Below are minimum direct gaps for 7 crystals that contain tungsten. They come from calculations with PBE, carried out in Elk. Structural relaxation was done beforehand with rev-vdW-DF2. The mean atomic mass needs no calculation, since it follows from the formula of each crystal.

```
crystal  structure  minimum direct gap (eV)  mean atomic mass (u)
WTe2      P6_3/mmc                      1.0                146.35
WMo3Te8       Pmm2                      0.8                124.37
WSe2      P6_3/mmc                      1.5                113.93
W3MoSe8      P-6m2                      1.2                106.60
WMoSe4       P-6m2                      1.3                 99.28
WS2       P6_3/mmc                      1.8                 82.65
WMoS4        P-6m2                      1.5                 68.01
```

Crystals with a higher mean atomic mass tend to have a smaller minimum direct gap, though not in every case. Compare WSe2 and WMoSe4: mean atomic mass 113.93 u and 99.28 u, minimum direct gap 1.5 eV and 1.3 eV. Here the crystal with the higher mean atomic mass has the larger minimum direct gap, against the trend. For WS2 1.8 eV, WSe2 1.5 eV, WTe2 1.0 eV, only one element changes, moving down a group, and the minimum direct gap falls throughout.